Point defects in crystals that contain cobalt: defect formation energy, density of states near the Fermi level and outward shift of the neighbours

So what's in the table: 8 point defects in crystals that contain cobalt, with defect formation energy, density of states near the Fermi level and outward shift of the neighbours for each, worked out using r2SCAN in VASP.

| crystal | crystal structure | defect | defect formation energy (eV) | DOS within 0.4 eV of the Fermi level (states/eV per atom) | mean outward shift of neighbours (Å) |
|---|---|---|---|---|---|
| Ti3Co3Si2Ge | P-62m | Ti vacancy, cell of 26 atoms | 3.14 | 0.66 | -0.094 |
| Zr4Co7Ge6 | Im-3m | Zr-on-Co antisite (6-fold site), cell of 34 atoms | 0.87 | 0.52 | 0.107 |
| Al2CoRu | P4/mmm | Al-on-Co antisite, cell of 32 atoms | 0.82 | 0.46 | 0.102 |
| Zr4Co7Si6 | Im-3m | Zr vacancy, cell of 33 atoms | 4.11 | 0.44 | -0.079 |
| CaCo2P2 | I4/mmm | P-on-Co antisite, cell of 25 atoms | 3.29 | 0.42 | 0.176 |
| BaCoO3 | P6_3/mmc | Ba vacancy, cell of 29 atoms | 8.66 | 0.32 | 0.056 |
| Al2CoRh | P4/mmm | Al-on-Rh antisite, cell of 32 atoms | 2.38 | 0.29 | 0.016 |
| CoIrSi4 | P4/mmm | Si-on-Co antisite, cell of 24 atoms | 2.63 | 0.24 | 0.171 |

There's no obvious trend connecting density of states near the Fermi level with defect formation energy in these data. The Ba vacancy in BaCoO3 has the highest defect formation energy here, 8.66 eV. At the other end is the Al-on-Co antisite in Al2CoRu, with 0.82 eV.

A note on the defects: they are neutral, and the energies assume atoms are exchanged with the pure elements.